The table lists 13 crystals that contain germanium. For each crystal it gives the mean nearest-neighbour distance and density. All values were calculated with LDA in SIESTA 5.4.2.

\begin{tabular}{lrrr}
\hline
crystal & structure & mean nearest-neighbour distance (Å) & density (g/cm³) \\
\hline
MgGeSeC & R3m & 2.090 & 4.051 \\
GeSn2O2 & I-4m2 & 2.190 & 5.965 \\
CoGe & P2\_13 & 2.350 & 9.345 \\
Si9Ge & R3m & 2.351 & 2.678 \\
NiPdIr2SiGe3 & Pm & 2.400 & 11.406 \\
Pd4Si3Ge & Pm & 2.434 & 8.268 \\
NiPdPt2Ge4 & Pm & 2.434 & 11.579 \\
PdPtSiGe & Pmc2\_1 & 2.452 & 10.975 \\
VSiGe & F222 & 2.493 & 6.384 \\
Al2CuGeSe5 & P3m1 & 2.532 & 5.518 \\
GeSn2Se3S3 & Cm & 2.567 & 5.330 \\
CdCuAgGeTe4 & I-4 & 2.602 & 6.144 \\
Cs3Rb3Au2Ge8 & Pmm2 & 2.884 & 5.279 \\
\hline
\end{tabular}

The density does not follow the mean nearest-neighbour distance in any clear way here.